The table below lists gap between filled and empty levels and maximum atomic spin moment for 6 point defects in crystals that contain boron. These are calculated values, obtained with PBEsol using ABINIT.

| crystal | crystal structure | defect | gap between filled and empty levels (eV) | max. spin moment of an atom (μB) |
|---|---|---|---|---|
| Al2BP3 | P3m1 | B vacancy, cell of 23 atoms | 0.000 | 0.11 |
| AlBP2 | P-4m2 | B interstitial, cell of 33 atoms | 0.000 | 0.15 |
| GaBAsP | R3m | P vacancy, −1.2% biaxial strain in the (0001) plane, cell of 27 atoms | 0.000 | 0.22 |
| BSbO4 | I-4 | Li interstitial, cell of 25 atoms | 0.000 | 0.16 |
| LiBO2 | P2_1/c | B vacancy, cell of 31 atoms | 0.036 | 1.02 |
| BaB2S4 | Cc | B vacancy (3-fold site), cell of 27 atoms | 0.353 | 0.31 |

The maximum atomic spin moment and the gap between filled and empty levels broadly move together here. A larger maximum atomic spin moment usually means a larger gap between filled and empty levels, though not in every case. The trend does not hold everywhere. The B vacancy in LiBO2 has a larger maximum atomic spin moment than the B vacancy in BaB2S4 (1.02 μB vs. 0.31 μB), and still its gap between filled and empty levels (0.036 eV) is smaller than that of the B vacancy in BaB2S4 (0.353 eV). Averaged over the 3 entries that contain phosphorus, the maximum atomic spin moment is 0.16 μB, compared with 0.50 μB for the remaining ones.